### A table of defect formation energy and gap between filled and empty levels for point defects in crystals that contain tantalum

For this part of the report we calculated the defect formation energy and gap between filled and empty levels of 11 point defects in crystals that contain tantalum using r2SCAN in VASP, and the results are collected in the table.

| crystal | crystal structure | defect | defect formation energy (eV) | gap between filled and empty levels (eV) |
|---|---|---|---|---|
| TaNbO5 | Immm | Cu interstitial, cell of 29 atoms | 2.1 | 0.0 |
| LiTaO3 | R3c | O vacancy, cell of 39 atoms | 7.0 | 0.9 |
| Ta2O5 | Pbam | O vacancy (site 1 of 3), cell of 27 atoms | 6.3 | 0.5 |
| MgTaNbO6 | P4_2nm | Ta-on-Nb antisite, cell of 36 atoms | -0.7 | 3.0 |
| TaNbP2 | Cm | Ta interstitial, cell of 25 atoms | 6.7 | 0.0 |
| YScTa2O8 | P2 | Ta vacancy (site 2 of 2), cell of 23 atoms | 18.0 | 1.0 |
| K2TaNbO6 | Cm | O vacancy (site 2 of 4), cell of 29 atoms | 6.4 | 0.0 |
| YTaO4 | P2/c | Y vacancy, cell of 23 atoms | 15.5 | 0.7 |
| LaTaSi2O8 | I-4m2 | Si vacancy (site 2 of 2), cell of 47 atoms | 9.1 | 2.6 |
| KTaO3 | cubic perovskite | Ta vacancy, cell of 34 atoms | 19.6 | 0.0 |
| TaAs2 | C2/m | Ta vacancy, cell of 35 atoms | 2.7 | 0.0 |

Knowing the defect formation energy of a crystal in this table does not tell us much about its gap between filled and empty levels. The defects are neutral, and their energies refer to atoms exchanged with the pure elements.